**Computed electron affinity and minimum direct gap for films that contain germanium**

All entries in the table come from PBE calculations in the unnamed code and give the electron affinity and minimum direct gap of 11 films that contain germanium.

| crystal | crystal structure | film | electron affinity (eV) | minimum direct gap (eV) |
|---|---|---|---|---|
| ZnGeP2(110) | I-42d | 5.8 Å | 5.080 | 0.465 |
| Cu2GeS3(010) | Cc | 11.3 Å | 4.671 | 0.367 |
| MgGeN2(11-20) | P3m1 | 4.9 Å | 4.368 | 0.839 |
| Sc2GeTe3Se(100) | Imm2 | 11.6 Å | 4.190 | 0.916 |
| SiGe2Pb(100) | Pmn2_1 | 4.2 Å | 3.941 | 0.402 |
| GeSn2Te2Se(11-20) | P3m1 | 4.3 Å | 3.829 | 1.047 |
| Si5Ge(11-20) | P3m1 | 7.8 Å, H-capped | 3.486 | 1.233 |
| BaLi2GeS4(100) | I-42m | 6.7 Å | 3.477 | 2.662 |
| Si2GeSn(11-20) | R3m | 6.2 Å, H-capped | 3.264 | 1.505 |
| GeSn3(11-20) | P3m1 | 4.5 Å, H-capped | 3.159 | 2.164 |
| NaGe2N3(110) | Cmc2_1 | 15.1 Å | 2.698 | 2.181 |

Crystals with a larger minimum direct gap tend to have a smaller electron affinity. Exceptions exist. One is MgGeN2(11-20), whose minimum direct gap of 0.839 eV is larger than the 0.402 eV of SiGe2Pb(100), while its electron affinity of 4.368 eV is larger than the 3.941 eV of SiGe2Pb(100). ZnGeP2(110) has the largest electron affinity (5.080 eV) and NaGe2N3(110) the smallest electron affinity (2.698 eV).